Calculated net spin moments per atom are given for 6 crystals that contain magnesium, using HSEsol as implemented in the unnamed plane-wave code. All structures had previously been relaxed at the PBEsol level. The mean atomic mass is not a calculated result but follows from the formula.

```
crystal           mean atomic mass (u)  net moment per atom (μB)
MgCoHg2O4 (Cm)                      69                     0.000
MgCoSn2O4 (Cm)                      48                     0.000
MgCd2CoO4 (Cm)                      47                     0.000
MgCu3O4 (P4/mmm)                    35                     0.375
Mg2ZnCuO4 (Pm)                      30                     0.125
MgCuO2 (P-6m2)                      30                     0.250
```

In general, net spin moment per atom falls as mean atomic mass rises in this set. For MgCu3O4 and Mg2ZnCuO4, the trend is reversed: 35 u against 30 u in mean atomic mass, but 0.375 μB against 0.125 μB in net spin moment per atom, so the net spin moment per atom of MgCu3O4 is larger.